We used UPET with PET-OMAD-S to calculate the lattice parameter a and formation energy of 7 crystals of the NiAs type that contain silicon. The table shows the values.

```
crystal  a (Å)  formation energy (eV/atom)
SiSn     3.846                        0.32
SiGe     3.732                        0.27
ZrSi     3.632                       −0.54
SiPb     3.977                        0.54
RuSi     3.287                       −0.42
HfSi     3.625                       −0.49
PdSi     3.626                       −0.47
```

In general, a higher formation energy goes with a larger lattice parameter a, with some exceptions. RuSi and ZrSi go against this tendency. The formation energy of RuSi is higher (−0.42 eV/atom against −0.54 eV/atom), yet its lattice parameter a is smaller (3.287 Å against 3.632 Å). In the series SiGe 3.732 Å, SiSn 3.846 Å, SiPb 3.977 Å, the lattice parameter a increases at every step. The largest lattice parameter a in the table is that of SiPb, 3.977 Å. The smallest is that of RuSi, 3.287 Å.